# Results for crystals of the Cu3Au type: net spin moment per atom and formation energy

For 7 crystals of the Cu3Au type, the net spin moment per atom and formation energy were calculated with AM05 using VASP. The results are tabulated below.

```
crystal  net moment per atom (μB)  formation energy (eV/atom)
MnNi3                       1.129                       −0.08
Ti3Mn                       0.482                        0.10
GaNi3                       0.189                       −0.34
V3Zn                        0.090                        0.07
YNi3                        0.128                       −0.20
Mn3Ge                       1.252                       −0.07
Co3Pt                       1.389                       −0.04
```

Across the entries, the formation energy and the net spin moment per atom varied without a clear pattern between them. Of all entries, Ti3Mn gave the highest formation energy (0.10 eV/atom) and GaNi3 the lowest (−0.34 eV/atom). The 3 crystals that contain nickel had a mean formation energy of −0.21 eV/atom. The others had a mean of 0.02 eV/atom.